Computed change in volume per atom, distance to the site's neighbours and density of states near the Fermi level for point defects in crystals that contain nickel

Values for change in volume per atom, distance to the site's neighbours and density of states near the Fermi level of 9 point defects in crystals that contain nickel come from PBE calculations run in VASP.

| crystal | crystal structure | defect | change in volume (%) | mean distance to neighbours (Å) | DOS within 0.4 eV of the Fermi level (states/eV per atom) |
|---|---|---|---|---|---|
| Al2NiCu | P4/mmm | Cd-doped, cell of 32 atoms | 2.7 | 2.8194 | 0.23 |
| Al3Ni | Pnma | 4.17% Ga | 0.2 | 2.7484 | 0.29 |
| AlNi2As | Pmn2_1 | 25% Zn, −0.8% biaxial strain in the (001) plane | 0.3 | 2.5685 | 0.38 |
| HfNi3 | P6_3/mmc | Zr-doped, cell of 24 atoms | 0.3 | 2.6706 | 0.38 |
| NiSi | Pmmn | 12.5% Zn, +0.75% biaxial strain in the (001) plane | 1.3 | 2.5551 | 0.38 |
| Ti3NiSi4 | Pmc2_1 | 16.7% Ta | 0.3 | 2.6687 | 0.55 |
| Ti3Co2NiSi3 | Amm2 | 16.7% In | 4.8 | 2.6569 | 0.75 |
| Co2NiSiGe | P-6m2 | Cu-doped, +1.5% biaxial strain in the (0001) plane, cell of 30 atoms | -0.2 | 2.4495 | 0.88 |
| Ni | fcc | Ru-doped, cell of 27 atoms | 1.3 | 2.5101 | 1.51 |

Ti3Co2NiSi3 with 16.7% In has the largest change in volume per atom (4.8 %), Cu-doped Co2NiSiGe the smallest (-0.2 %). The distance to the site's neighbours says little about the change in volume per atom here. Ti3NiSi4 with 16.7% Ta and Ti3Co2NiSi3 with 16.7% In have nearly the same distance to the site's neighbours (2.6687 Å, 2.6569 Å) but clearly different change in volume per atom: 0.3 % vs 4.8 %.